# Calculated minimum direct gap, transverse speed of sound and longitudinal speed of sound of crystals that contain nitrogen

Listed below are the minimum direct gap, transverse speed of sound and longitudinal speed of sound of 7 crystals that contain nitrogen. All values were obtained from PBEsol calculations in VASP 6.6.1.

```
crystal   structure  minimum direct gap (eV)  transverse speed of sound (km/s)  longitudinal speed of sound (km/s)
AlGa4N5         I-4                      2.2                             4.421                                7.77
Ca3PN         Pm-3m                      0.7                             4.586                                7.29
AlGa2N3       I-4m2                      2.4                             4.594                                8.07
YSc2InN4       P2/m                      0.7                             4.611                                7.79
Y2ScAlN4       P2/m                      0.2                             4.731                                8.11
Al2InN3        Immm                      2.5                             4.943                                8.40
B2PN          I-42d                      2.2                             8.320                               12.93
```

With some exceptions, the crystals with a higher longitudinal speed of sound are also those with a higher transverse speed of sound. Compared with Ca3PN, AlGa4N5 has a higher longitudinal speed of sound (7.77 km/s against 7.29 km/s) and nevertheless a lower transverse speed of sound (4.421 km/s against 4.586 km/s). B2PN has the highest longitudinal speed of sound of all entries, 12.93 km/s, while Ca3PN has the lowest longitudinal speed of sound, 7.29 km/s.